Listed below are the maximum gap near the Fermi level, distance to the site's neighbours and change in volume per atom of 6 point defects in crystals that contain silver. All values were obtained from LDA calculations in CP2K 2026.2.

```
crystal       crystal structure                      defect  max. gap near the Fermi level (eV)  mean distance to neighbours (Å)  change in volume (%)
Ag2BrCl                    R-3m  Pb-doped, cell of 28 atoms                               0.849                           2.9295                  3.08
Cs2AgSbBr6                Fm-3m   S-doped, cell of 30 atoms                               0.476                           2.4008                 -2.17
CdAg2SnSeS3                  Cm  Zn-doped, cell of 32 atoms                               0.336                           2.3589                 -0.27
GaAgTe2                   I-42d                    6.25% As                               0.221                           2.4569                 -1.56
CdAg2SnSe2S2               Fmm2                      25% Zn                               0.493                           2.3924                 -0.27
AlAgTe2                   I-42d  Hg-doped, cell of 32 atoms                               1.045                           2.7750                  0.99
```

With 1.045 eV, the maximum gap near the Fermi level of Hg-doped AlAgTe2 is the largest in the set. With 0.221 eV, that of GaAgTe2 with 6.25% As is the smallest. The maximum gap near the Fermi level tends to increase with the change in volume per atom: crystals whose change in volume per atom is larger mostly have a larger maximum gap near the Fermi level. Although the change in volume per atom of Pb-doped Ag2BrCl (3.08 %) is larger than that of Hg-doped AlAgTe2 (0.99 %), the maximum gap near the Fermi level of Pb-doped Ag2BrCl (0.849 eV) is smaller than that of Hg-doped AlAgTe2 (1.045 eV).